Below are 12 crystals that contain indium. Their volume per atom and electron mean free path at 300 K were calculated with PBEsol. The program was the unnamed code.

| crystal | structure | volume per atom (Å³) | electron mean free path at 300 K (nm) |
|---|---|---|---|
| InCu7 | Fm-3m | 12.517 | 23 |
| ScInCu2 | Heusler | 15.755 | 10 |
| InAg2Sb | P-6m2 | 22.387 | 9 |
| TiIn | Pmma | 18.624 | 4 |
| In2Pt | I4/mcm | 20.106 | 10 |
| InCu6Sn | Fm-3m | 13.686 | 15 |
| InPt7 | Fm-3m | 15.455 | 5 |
| InCu6Sn | P-6m2 | 13.726 | 14 |
| LaIn2 | Imma | 27.274 | 4 |
| InAg2Au | P-3m1 | 18.212 | 16 |
| InNi3 | I4/mmm | 12.465 | 12 |
| Zr3In | I4/mmm | 21.677 | 3 |

Crystals with a larger volume per atom mostly have a shorter electron mean free path at 300 K. Not every pair follows the trend. For InAg2Au, the volume per atom is 18.212 Å³ and the electron mean free path at 300 K is 16 nm. For InNi3, they are 12.465 Å³ and 12 nm. So InAg2Au has the larger volume per atom but the longer electron mean free path at 300 K. The mean electron mean free path at 300 K is 16 nm for the 4 crystals that contain copper. It is 8 nm for the others. InCu7 and InNi3 have nearly the same volume per atom: 12.517 Å³ and 12.465 Å³. Their electron mean free paths at 300 K differ clearly: 23 nm and 12 nm. The electron mean free path at 300 K ranges from 3 nm for Zr3In to 23 nm for InCu7.